Calculated minimum optical phonon frequency and Young's modulus of crystals of three elements

The values in the table below are the minimum optical phonon frequency and Young's modulus of 7 crystals of three elements, calculated with PET-OMat-S using UPET.

| crystal | min. optical phonon at Γ (cm⁻¹) | Young's modulus (GPa) |
|---|---|---|
| CuAgSn2 (P-6m2) | 49.41 | 43.5 |
| Sr2CdP2 (Ibam) | 70.62 | 55.8 |
| Pt2NCl (P-4m2) | 100.11 | 66.6 |
| InAgO2 (R-3m) | 79.15 | 78.3 |
| CrCoSb4 (Fdd2) | 59.32 | 108.5 |
| FeNiGe2 (Pmn2_1) | 106.77 | 168.3 |
| Nb2Cr2C3 (I4/mmm) | 109.73 | 287.9 |

Of all the crystals in the table, Nb2Cr2C3 has the highest Young's modulus, at 287.9 GPa, while CuAgSn2 has the lowest, at 43.5 GPa. The Young's modulus and the minimum optical phonon frequency broadly go together here, so that a higher Young's modulus usually comes with a higher minimum optical phonon frequency. CrCoSb4 and Pt2NCl go against the trend. With a Young's modulus of 108.5 GPa, CrCoSb4 lies above Pt2NCl at 66.6 GPa, while its minimum optical phonon frequency is lower, at 59.32 cm⁻¹ against 100.11 cm⁻¹.